### Crystals of space group P3m1, computed mean nearest-neighbour distance and formation energy

Calculated mean nearest-neighbour distance and formation energy for 11 crystals of space group P3m1 follow. Method: PBE, program: CP2K. The mass column is derived from the formula alone.

| crystal | mean nearest-neighbour distance (Å) | mean atomic mass (u) | formation energy (eV/atom) |
|---|---|---|---|
| TaRuW | 2.7419 | 155.3 | 0.1489 |
| Cd5HgTe3S3 | 2.6616 | 103.5 | −0.4384 |
| In4AsP3 | 2.6004 | 78.4 | −0.2129 |
| HfTa2NbCo6Ge2 | 2.5138 | 94.3 | −0.3144 |
| Si5Ge3 | 2.4027 | 44.8 | 0.0408 |
| InSbAsN | 2.3813 | 81.4 | 0.3589 |
| Si3Ge4C | 2.2700 | 48.3 | 0.3366 |
| In2CO | 2.2180 | 64.4 | −0.0508 |
| TiTa4WC6 | 2.2025 | 85.6 | −0.6167 |
| HfSi5Ge3C3 | 2.1856 | 47.7 | 0.1371 |
| NbGaC2 | 2.0352 | 46.7 | 0.3630 |

Of all entries, TaRuW shows the largest mean nearest-neighbour distance (2.7419 Å) and NbGaC2 the smallest (2.0352 Å). The table shows a tendency for mean atomic mass to follow mean nearest-neighbour distance. Crystals with a larger mean nearest-neighbour distance mostly have a higher mean atomic mass. Si5Ge3 and TiTa4WC6 break the pattern. Mean nearest-neighbour distance: 2.4027 Å for Si5Ge3, 2.2025 Å for TiTa4WC6. Mean atomic mass: 44.8 u for Si5Ge3, 85.6 u for TiTa4WC6, so the mean atomic mass of Si5Ge3 is lower.